Below are 8 crystals that contain phosphorus with their effective electron mass, effective hole mass and band gap. The values come from AM05 calculations in SIESTA 5.4.2. Structural relaxation had been carried out beforehand with PBEsol. The mean atomic mass is fixed by the formula and is not an output of the calculations.

```
crystal      structure  mean atomic mass (u)  electron mass (mₑ)  hole mass (mₑ)  band gap (eV)
Ga2BP3           I-4m2                  40.5                0.33             0.2           0.58
Al2BP3           I-4m2                  26.3                0.33             0.3           0.77
AlGa3In2P6        P3m1                  54.3                0.18             0.3           0.84
Ga5As4P          I-4m2                  67.9                0.05             0.1           0.86
AlGa6As4P3         R3m                  59.9                0.18             0.2           1.05
Al3Ga3As5P          Cm                  58.0                0.13             0.2           1.40
Ba10P5Br4Cl       R-3m                  94.2                0.47             1.8           1.43
Ge2PNO              Cc                  41.2                0.27             1.4           2.15
```

Of all the entries, Ba10P5Br4Cl has the largest effective hole mass, at 1.8 mₑ. The smallest is that of Ga5As4P, at 0.1 mₑ. The effective electron mass and the effective hole mass tend to rise together. Compare Ga2BP3 with AlGa3In2P6: the effective electron mass is 0.33 mₑ and 0.18 mₑ respectively, so Ga2BP3 has the larger effective electron mass, yet its effective hole mass is smaller (0.2 mₑ against 0.3 mₑ). Crystals that contain gallium (5 of them) have an average effective hole mass of 0.2 mₑ, and the others one of 1.2 mₑ.